Using VASP with r2SCAN, the minimum direct gap and lattice thermal conductivity at 300 K were calculated for 12 crystals that contain beryllium, and the results are gathered in the table.

| crystal | structure | minimum direct gap (eV) | lattice thermal conductivity at 300 K (W/(m K)) |
|---|---|---|---|
| BeSe | zinc blende | 5.0 | 103 |
| Zn2BeS3 | R3m | 3.4 | 18 |
| Be2SeS | I-42d | 3.3 | 57 |
| Zn2BeSe2S | Imm2 | 2.6 | 15 |
| NaBeP | P6_3/mmc | 2.3 | 17 |
| Be4Te3Se | P-4m2 | 2.3 | 40 |
| NaBeSb | P6_3/mmc | 1.9 | 8 |
| Zn2BeTeSe2 | P3m1 | 1.9 | 17 |
| LiBeSb | P6_3mc | 1.5 | 9 |
| ZnBeHgS3 | P3m1 | 1.3 | 2 |
| NaBeBi | P6_3/mmc | 1.2 | 5 |
| CsBe4P3 | P4/mmm | 1.2 | 10 |

Broadly, crystals with a higher lattice thermal conductivity at 300 K also tend to have a larger minimum direct gap. Not every crystal follows this pattern. Compare CsBe4P3 and NaBeSb, whose lattice thermal conductivity at 300 K values are 10 W/(m K) and 8 W/(m K), respectively. Although the lattice thermal conductivity at 300 K of CsBe4P3 is higher, its minimum direct gap (1.2 eV) is smaller than that of NaBeSb (1.9 eV). The mean lattice thermal conductivity at 300 K is 46 W/(m K) among the 5 crystals that contain selenium and 10 W/(m K) among the rest.